Listed: transverse speed of sound, mean nearest-neighbour distance and longitudinal speed of sound of 15 crystals of three elements. All values were calculated with PBEsol in VASP 6.6.1.

| crystal | structure | transverse speed of sound (km/s) | mean nearest-neighbour distance (Å) | longitudinal speed of sound (km/s) |
|---|---|---|---|---|
| Al2InF9 | P-3m1 | 4.0 | 1.829 | 7.380 |
| HfTi3N2 | Amm2 | 4.0 | 2.089 | 7.005 |
| K2MgO2 | Immm | 2.2 | 2.264 | 4.916 |
| YOF | R-3m | 3.6 | 2.304 | 6.643 |
| In4P3N | P-43m | 2.5 | 2.346 | 4.820 |
| AuIrSe2 | R-3m | 1.7 | 2.428 | 3.772 |
| TaCoSn | half-Heusler | 2.8 | 2.551 | 5.120 |
| TiRhSb | half-Heusler | 2.7 | 2.627 | 5.425 |
| Na3SbSe4 | I-43m | 1.2 | 2.706 | 2.679 |
| KSnP | P6_3mc | 2.4 | 2.810 | 4.006 |
| CuAg5Sn2 | Pmm2 | 1.7 | 2.865 | 3.762 |
| CsGeBr3 | R3m | 1.6 | 2.878 | 2.671 |
| BaAgAs | P6_3/mmc | 2.2 | 2.906 | 3.805 |
| SnPb3Se4 | Cmmm | 2.0 | 3.015 | 3.467 |
| KHgSb | P6_3/mmc | 1.6 | 3.105 | 2.728 |

The mean nearest-neighbour distance ranges from 1.829 Å for Al2InF9 to 3.105 Å for KHgSb. The longitudinal speed of sound and the mean nearest-neighbour distance tend to move in opposite directions. Against the tendency, the mean nearest-neighbour distance of BaAgAs is larger than that of Na3SbSe4 (2.906 Å against 2.706 Å), although BaAgAs has the higher longitudinal speed of sound (3.805 km/s against 2.679 km/s).